Calculated distance to the site's neighbours, maximum atomic spin moment, change in volume per atom and maximum gap near the Fermi level for point defects in crystals that contain oxygen

For 16 point defects in crystals that contain oxygen I computed the distance to the site's neighbours, maximum atomic spin moment, change in volume per atom and maximum gap near the Fermi level using LDA as implemented in VASP. The values are collected below.

| crystal | crystal structure | defect | mean distance to neighbours (Å) | max. spin moment of an atom (μB) | change in volume (%) | max. gap near the Fermi level (eV) |
|---|---|---|---|---|---|---|
| CaZrO3 | P3m1 | Sc-doped, +2% biaxial strain in the (0001) plane, cell of 30 atoms | 2.028 | 0.09 | 0.172 | 3.452 |
| SiO2 | P4_12_12 | 25% B | 1.447 | 0.19 | -12.735 | 5.589 |
| GeO2 | P3_221 | 16.7% Al | 1.745 | 0.22 | 0.900 | 3.333 |
| SbPO5 | C2/c | F-doped, cell of 28 atoms | 1.578 | 0.24 | 3.473 | 2.014 |
| LuAlO3 | R32 | 4.17% P | 2.355 | 0.25 | 4.936 | 1.705 |
| Rb3TaO8 | I-42m | F-doped, cell of 24 atoms | 2.034 | 0.25 | 5.322 | 2.663 |
| MgZnO2 | R-3m | Ag-doped, cell of 28 atoms | 2.232 | 0.41 | 2.199 | 1.661 |
| KLaTi2O6 | P4/mmm | 8.33% N | 1.927 | 0.43 | 1.080 | 1.227 |
| ZrHfTi2O8 | Pm | 12.5% N | 2.042 | 0.48 | 1.730 | 1.980 |
| ZrHfO4 | P-4m2 | 12.5% N | 2.501 | 0.49 | 2.945 | 1.796 |
| TaNbO5 | Pmn2_1 | 5% N | 1.978 | 0.50 | 0.625 | 0.558 |
| ScZnAlO4 | R3m | Ti-doped, cell of 28 atoms | 2.042 | 0.71 | -0.903 | 3.112 |
| HfTiO4 | P-42_1m | V-doped, cell of 24 atoms | 1.923 | 0.83 | -0.718 | 1.565 |
| Li7TaO6 | R3 | 14.3% Ni | 2.086 | 0.90 | 2.278 | 0.856 |
| Mg3Zn5O8 | Amm2 | 10% Ni | 1.926 | 1.48 | -0.307 | 0.477 |
| HfTiMn2O6 | R3 | Zr-doped, cell of 40 atoms | 2.096 | 4.03 | 0.193 | 0.618 |

Crystals with a larger maximum gap near the Fermi level mostly have a smaller maximum atomic spin moment, though not without exceptions. Compare Ti-doped ScZnAlO4 with LuAlO3 with 4.17% P: the first has the larger maximum gap near the Fermi level (3.112 eV against 1.705 eV) and still the larger maximum atomic spin moment (0.71 μB against 0.25 μB). For the 4 entries that contain hafnium, the mean maximum atomic spin moment comes to 1.46 μB, compared with 0.47 μB for all others.